**Calculated values of heat capacity at 300 K, linear thermal expansion coefficient at 300 K, Poisson's ratio and density for crystals that contain cadmium**

I computed the heat capacity at 300 K, linear thermal expansion coefficient at 300 K, Poisson's ratio and density of 16 crystals that contain cadmium at the PET-OMAD-S level with UPET 0.3.1, and the table below summarizes the values.

```
crystal	structure	isobaric heat capacity at 300 K (J/(K·mol of atoms))	linear thermal expansion at 300 K (×10⁻⁶/K)	Poisson's ratio	density (g/cm³)
MgCd2Te2S	I-4m2	24	3.3	0.3680	4.9
Cd4SeS3	P-43m	23	3.9	0.3769	5.1
MgCd2S3	P3m1	23	4.1	0.3700	4.0
MgCd3Te4	Cm	24	4.2	0.3553	5.3
CdGeAs2	I-42d	24	4.7	0.3058	5.6
CdSiAs2	I-42d	23	6.5	0.2933	5.1
CdAs2	I4_122	24	6.8	0.3035	5.9
BeCd2Te2S	I-4m2	23	6.9	0.3232	5.4
ZnCdTeSe	Pmm2	24	7.0	0.3351	5.7
CaCd3O4	Pm-3m	22	12.3	0.3074	7.0
Ca2CdPd2	Immm	25	13.7	0.3264	6.1
Ca3CdF8	Pm-3m	23	19.2	0.3197	4.0
CdSe	NiAs type	25	19.3	0.4159	7.0
Ca3TlCd2	P-3m1	25	20.3	0.2471	5.6
Mg3CdAg4	Im-3m	25	23.0	0.3481	7.2
Hf2Cd	I4/mmm	26	25.0	0.2904	12.4
```

The linear thermal expansion coefficient at 300 K and the density mostly rise together in this table: a larger linear thermal expansion coefficient at 300 K usually goes with a higher density. This does not hold for Ca3CdF8 and CdGeAs2. Although the linear thermal expansion coefficient at 300 K of Ca3CdF8 is larger (19.2 ×10⁻⁶/K compared with 4.7 ×10⁻⁶/K), its density of 4.0 g/cm³ is lower than the 5.6 g/cm³ of CdGeAs2.